For this exercise we calculated the electron affinity, band gap and ionisation energy of 12 single layers with LDA, using ABINIT, and collected the results in the table. Keep in mind that the geometries come from a PBE relaxation carried out beforehand.

```
crystal  electron affinity (eV)  band gap (eV)  ionisation energy (eV)
InI                         3.1           2.04                     5.2
InBr                        3.0           2.29                     5.3
InTe                        4.5           1.20                     5.7
CrS2                        5.2           0.96                     6.1
InSe                        4.9           1.24                     6.2
SnI2                        4.3           1.92                     6.2
InS                         5.0           1.49                     6.5
CdI2                        4.3           2.32                     6.6
PbI2                        4.3           2.35                     6.7
CdSiCl6                     4.2           3.59                     7.8
CdGeCl6                     5.5           2.39                     7.9
CdSnCl6                     5.3           2.80                     8.1
```

Compare the band gap with the ionisation energy: where one is larger, the other is usually higher too. The tendency does not hold for InBr and InSe. The band gap of InBr is larger, 2.29 eV against 1.24 eV, but its ionisation energy, 5.3 eV, is lower than that of InSe, 6.2 eV. The band gap is largest for CdSiCl6, at 3.59 eV, and smallest for CrS2, at 0.96 eV. Averaged over the 3 crystals that contain chlorine, the band gap is 2.93 eV. For the remaining crystals the average is 1.76 eV. With a band gap of 2.29 eV and 2.32 eV, InBr and CdI2 are almost alike in this respect. Their ionisation energy is not: 5.3 eV against 6.6 eV.